For 19 point defects in crystals that contain barium, the table gives distance to the site's neighbours and change in volume per atom as calculated with PBEsol in the unnamed code.

| crystal | crystal structure | defect | mean distance to neighbours (Å) | change in volume (%) |
|---|---|---|---|---|
| BaMoO4 | I4_1/a | Ti-doped, cell of 24 atoms | 1.8181 | 0.1 |
| Ba4LaRu3O12 | C2/m | Mn-doped, cell of 40 atoms | 1.9271 | -0.3 |
| BaNiO3 | P6_3mc | Pd-doped, cell of 30 atoms | 1.9951 | 2.3 |
| Ba2MnFeO6 | P4/mmm | 16.7% F | 2.0156 | 4.0 |
| Ba2YCu3O7 | Pmmm | 8.33% In | 2.0718 | 2.1 |
| BaRuO3 | P6_3mc | 5.56% F | 2.1547 | -0.1 |
| Ba2ZrHfO6 | P4/mmm | 4.17% F | 2.2120 | 0.4 |
| Ba3V2O8 | R-3m | 12.5% P | 2.2527 | 12.8 |
| Ba2LaRuO6 | R-3 | S-doped, cell of 30 atoms | 2.3263 | 3.2 |
| Ba2CuHgS4 | P4/mmm | As-doped, cell of 32 atoms | 2.4241 | -0.8 |
| BaCu4As2 | R-3m | Si-doped, cell of 28 atoms | 2.4681 | -0.2 |
| BaSi2 | P4_332 | Ga-doped, cell of 24 atoms | 2.4872 | 0.6 |
| BaZrO3 | cubic perovskite | 8.33% P | 2.5024 | 8.1 |
| BaHfN2 | P4/nmm | Si-doped, cell of 32 atoms | 2.5255 | 4.0 |
| Ba2CaWO6 | I4/m | K-doped, cell of 30 atoms | 3.0024 | 0.3 |
| BaO | NiAs type | As-doped, cell of 48 atoms | 3.0345 | 3.3 |
| BaMo6S8 | R-3 | 16.7% Bi | 3.1567 | 13.5 |
| Ba2MgGa7 | P-4m2 | 25% La | 3.4408 | -2.4 |
| Ba10Al10InBi | Pmm2 | 5% Y | 3.8755 | -1.0 |

The change in volume per atom is largest for BaMo6S8 with 16.7% Bi and smallest for Ba2MgGa7 with 25% La, at 13.5 % and -2.4 %. Here the change in volume per atom says little about the distance to the site's neighbours.